We calculate density, shear modulus and transverse speed of sound for 7 crystals that contain manganese with LDA, running CP2K, and list the results below. Mean atomic mass needs no calculation. The formula fixes it.

\begin{tabular}{lrrrrr}
\hline
crystal & structure & density (g/cm³) & shear modulus (GPa) & mean atomic mass (u) & transverse speed of sound (km/s) \\
\hline
MnTe & NiAs type & 7.0 & 30.37 & 91 & 2.076 \\
MnCoS & half-Heusler & 6.5 & 21.39 & 49 & 1.809 \\
MnSe & NiAs type & 6.4 & 39.48 & 67 & 2.479 \\
MnSi2 & I4/mcm & 5.1 & 127.00 & 37 & 4.970 \\
Mn3Fe & Cu3Au type & 9.2 & 167.29 & 55 & 4.266 \\
MnTe & rock salt & 6.9 & 37.70 & 91 & 2.330 \\
MnSi2 & I4/mmm & 5.5 & 135.05 & 37 & 4.965 \\
\hline
\end{tabular}

Among these crystals, Mn3Fe shows the highest shear modulus (167.29 GPa), while MnCoS shows the lowest (21.39 GPa). The table shows the transverse speed of sound mostly following the shear modulus: higher shear modulus, higher transverse speed of sound. Mn3Fe and MnSi2 (I4/mcm) do not fit the tendency. With the higher shear modulus (167.29 GPa against 127.00 GPa), Mn3Fe still has the lower transverse speed of sound (4.266 km/s against 4.970 km/s).